This table gives 9 films with (10-10) faces with their maximum atomic spin moment and mean nearest-neighbour distance, calculated in GPAW with PBEsol.

<table>
<tr><th>crystal</th><th>crystal structure</th><th>film</th><th>max. spin moment of an atom (μB)</th><th>mean nearest-neighbour distance (Å)</th></tr>
<tr><td>VPtSi(10-10)</td><td>P6_3/mmc</td><td>14.6 Å</td><td>0.00</td><td>2.40</td></tr>
<tr><td>CoNi2O3(10-10)</td><td>P-3m1</td><td>5.0 Å</td><td>1.17</td><td>1.82</td></tr>
<tr><td>CoCu(10-10)</td><td>NiAs type</td><td>6.4 Å</td><td>1.68</td><td>2.41</td></tr>
<tr><td>Fe3TeSe2(10-10)</td><td>–</td><td>10 Å, Te at the surface</td><td>1.93</td><td>2.47</td></tr>
<tr><td>FeGe(10-10)</td><td>P6/mmm</td><td>9.9 Å</td><td>2.01</td><td>2.41</td></tr>
<tr><td>FeSe(10-10)</td><td>NiAs type</td><td>12.9 Å</td><td>2.19</td><td>2.45</td></tr>
<tr><td>FeCo(10-10)</td><td>R-3m</td><td>5.7 Å</td><td>2.80</td><td>2.39</td></tr>
<tr><td>Mn3Sb2P(10-10)</td><td>–</td><td>10 Å, P at the surface</td><td>2.99</td><td>2.56</td></tr>
<tr><td>CrPtTe4(10-10)</td><td>P-3m1</td><td>3.4 Å</td><td>3.31</td><td>2.63</td></tr>
</table>

Mean nearest-neighbour distance spans from 1.82 Å for CoNi2O3(10-10) to 2.63 Å for CrPtTe4(10-10). Maximum atomic spin moment tends to be larger where mean nearest-neighbour distance is larger. One exception: the mean nearest-neighbour distance of Fe3TeSe2(10-10) is larger than that of FeCo(10-10), 2.47 Å against 2.39 Å, yet its maximum atomic spin moment, 1.93 μB, is smaller than 2.80 μB. With mean nearest-neighbour distance at 2.40 Å for VPtSi(10-10) and 2.41 Å for FeGe(10-10), maximum atomic spin moment still separates them: 0.00 μB and 2.01 μB.